**Change in volume per atom, maximum gap near the Fermi level, substitution energy and distance to the site's neighbours of gallium-doped crystals that contain oxygen**

I calculated the change in volume per atom, maximum gap near the Fermi level, substitution energy and distance to the site's neighbours of 13 gallium-doped crystals that contain oxygen with PBE, using Quantum ESPRESSO 7.5, and collect the results in the table below.

| crystal | crystal structure | defect | change in volume (%) | max. gap near the Fermi level (eV) | substitution energy (eV) | mean distance to neighbours (Å) |
|---|---|---|---|---|---|---|
| SiO2 | I-42d | Ga-doped, +1% biaxial strain in the (001) plane, cell of 24 atoms | 3.23 | 5.3 | 5.780 | 1.8258 |
| Si2N2O | Cmc2_1 | Ga-doped, cell of 30 atoms | 2.50 | 4.6 | 4.097 | 1.8859 |
| ZrHfSi2O8 | I-4 | Ga-doped, cell of 24 atoms | 2.80 | 4.3 | 4.651 | 1.8583 |
| Sc2Si2O7 | C2/m | Ga-doped, cell of 33 atoms | 2.55 | 4.1 | 5.553 | 1.8412 |
| Si3GeO8 | Cmmm | Ga-doped, cell of 24 atoms | 3.87 | 3.5 | 4.307 | 1.9403 |
| Hf2SiSnO8 | I-4m2 | Ga-doped, cell of 48 atoms | 1.38 | 3.2 | 5.342 | 1.8467 |
| SiGeN2O | Cm | Ga-doped, cell of 30 atoms | 3.27 | 3.1 | 3.989 | 1.8903 |
| MgCdC2O6 | R-3 | Ga-doped, cell of 40 atoms | 1.59 | 3.1 | 4.684 | 2.0343 |
| CdAl2O4 | spinel | Ga-doped, cell of 56 atoms | -0.62 | 2.6 | -0.361 | 1.9190 |
| MgZnO2 | C2/m | Ga-doped, cell of 36 atoms | 1.54 | 2.1 | 0.936 | 2.0820 |
| HfGeO4 | Cmmm | Ga-doped, cell of 24 atoms | 1.25 | 2.0 | 0.947 | 2.0439 |
| ZrMnO3 | R3c | Ga-doped, cell of 40 atoms | -0.44 | 1.5 | 1.445 | 2.0753 |
| MgZn4CdO6 | P3m1 | Ga-doped, cell of 36 atoms | 0.29 | 0.3 | -0.620 | 1.9116 |

I observe a general tendency for the maximum gap near the Fermi level to be larger in crystals whose substitution energy is higher, with some exceptions. The trend breaks down for Ga-doped Hf2SiSnO8 relative to Ga-doped Si2N2O. Its substitution energy is higher, at 5.342 eV against 4.097 eV, but its maximum gap near the Fermi level is smaller, at 3.2 eV against 4.6 eV.

The substitution energy ranges from -0.620 eV for Ga-doped MgZn4CdO6 to 5.780 eV for Ga-doped SiO2. The 7 crystals that contain silicon have a mean substitution energy of 4.817 eV, compared with 1.172 eV for the remaining ones. Each defect is treated as neutral, and atoms exchanged in forming it are referred to the pure elements.